Calculated ionisation energy and surface energy of 9 films with (11-20) faces are given below. Method: PBE. Program: GPAW.

| crystal | crystal structure | film | ionisation energy (eV) | surface energy (J/m²) |
|---|---|---|---|---|
| Be2Cd2TeS3(11-20) | P3m1 | 7.8 Å | 5.409 | −0.15 |
| Al2BAs3(11-20) | P3m1 | 3.8 Å | 5.469 | 0.41 |
| K2HCl(11-20) | R-3m | 4.3 Å | 4.095 | 0.20 |
| AlGaSbP(11-20) | R3m | 6.2 Å | 4.918 | 0.58 |
| SiSnC2(11-20) | P3m1 | 5.0 Å | 4.796 | 1.75 |
| LiTaO3(11-20) | R3c | 7.8 Å | 6.990 | 1.36 |
| HgCdTe2(11-20) | P3m1 | 4.7 Å | 5.401 | 0.11 |
| AlInSbP(11-20) | P3m1 | 8.5 Å | 4.874 | 0.23 |
| SrPbTe2(11-20) | R-3m | 4.7 Å | 4.864 | 0.28 |

The ionisation energy of LiTaO3(11-20), 6.990 eV, is the highest in the table. That of K2HCl(11-20), 4.095 eV, is the lowest. Sorting by surface energy gives no clear pattern in ionisation energy.